The table lists the transverse speed of sound and volume per atom of 15 crystals that contain titanium, calculated with rigid-ion Morse in LAMMPS 22 Jul 2025.

| crystal | structure | transverse speed of sound (km/s) | volume per atom (Å³) |
|---|---|---|---|
| Ca6Ti2CoNiO12 | R32 | 3.8 | 12.15 |
| Zr2TiSi3O12 | P2 | 2.3 | 15.64 |
| TiO2 | Pa-3 | 4.9 | 9.93 |
| Ti2CoNiO6 | R3 | 4.0 | 10.49 |
| TiSi2SnO8 | I-4m2 | 4.3 | 10.46 |
| Ba2SrCaTi4O12 | I4/mmm | 4.1 | 12.28 |
| BaSrTi2O6 | P4/mmm | 4.0 | 12.45 |
| TiO2 | Fd-3m | 3.6 | 23.28 |
| Ca2TiSnO6 | R3 | 3.9 | 12.86 |
| CaMgTi2O6 | Imm2 | 5.0 | 10.84 |
| Ca3TiCoO6 | R-3c | 3.8 | 12.19 |
| Zr2TiSnO8 | Pmma | 4.6 | 12.06 |
| Ti2Sn3O10 | P4_2/mnm | 4.5 | 11.34 |
| TiSiSn2O8 | Immm | 4.6 | 10.64 |
| BaSrZrTiO6 | P4_2/mmc | 4.0 | 13.42 |

The highest transverse speed of sound in the table belongs to CaMgTi2O6 (5.0 km/s), the lowest to Zr2TiSi3O12 (2.3 km/s). The tendency is clear but not strict: a larger volume per atom usually means a lower transverse speed of sound. The tendency fails for Zr2TiSnO8 and Ti2CoNiO6. Although Zr2TiSnO8 has the larger volume per atom (12.06 Å³ against 10.49 Å³), its transverse speed of sound is higher (4.6 km/s against 4.0 km/s).